Included here are 12 films that contain tungsten, each with its mean nearest-neighbour distance and density of states near the Fermi level. The calculations were carried out in the unnamed code at the r2SCAN level.

| crystal | crystal structure | film | mean nearest-neighbour distance (Å) | DOS within 0.2 eV of the Fermi level (states/eV per atom) |
|---|---|---|---|---|
| W4Mo(0001) | R-3m | 9.1 Å | 2.58 | 0.676 |
| TiWPC(11-20) | R3m | 6.3 Å | 2.17 | 0.645 |
| WMo(010) | Imma | 4.4 Å | 2.58 | 0.977 |
| TaNbVWO8(100) | Imm2 | 10.0 Å | 1.91 | 0.441 |
| NbW2Mo3(100) | C2/m | 9.5 Å | 2.65 | 0.715 |
| IrWO4(001) | P2_1/c | 5.2 Å | 1.87 | 0.567 |
| WMo2C3(11-20) | P-6m2 | 8.6 Å | 2.13 | 0.383 |
| TaW(010) | P2/m | 15.9 Å | 2.73 | 0.813 |
| WMoSi4(100) | C2/m | 15.6 Å | 2.56 | 0.206 |
| TaW6(010) | Fmmm | 9.0 Å | 2.70 | 0.699 |
| RuWN(100) | P4/nmm | 7.0 Å | 2.18 | 0.620 |
| TaWSi4(010) | Cmmm | 12.0 Å | 2.55 | 0.331 |

The values of density of states near the Fermi level span from 0.206 states/eV per atom (WMoSi4(100)) up to 0.977 states/eV per atom (WMo(010)). Crystals with a larger mean nearest-neighbour distance generally also have a higher density of states near the Fermi level, although the pattern is not without exceptions. One counter-example is WMoSi4(100), whose mean nearest-neighbour distance of 2.56 Å is larger than the 1.87 Å of IrWO4(001). Even so, its density of states near the Fermi level is lower, at 0.206 states/eV per atom compared with 0.567 states/eV per atom. Likewise, TaW6(010) has a larger mean nearest-neighbour distance than WMo(010) (2.70 Å versus 2.58 Å), whilst its density of states near the Fermi level is lower (0.699 states/eV per atom versus 0.977 states/eV per atom). For WMo(010) and TaWSi4(010), the mean nearest-neighbour distance is much the same, 2.58 Å as against 2.55 Å. The density of states near the Fermi level is not: 0.977 states/eV per atom for WMo(010) and 0.331 states/eV per atom for TaWSi4(010).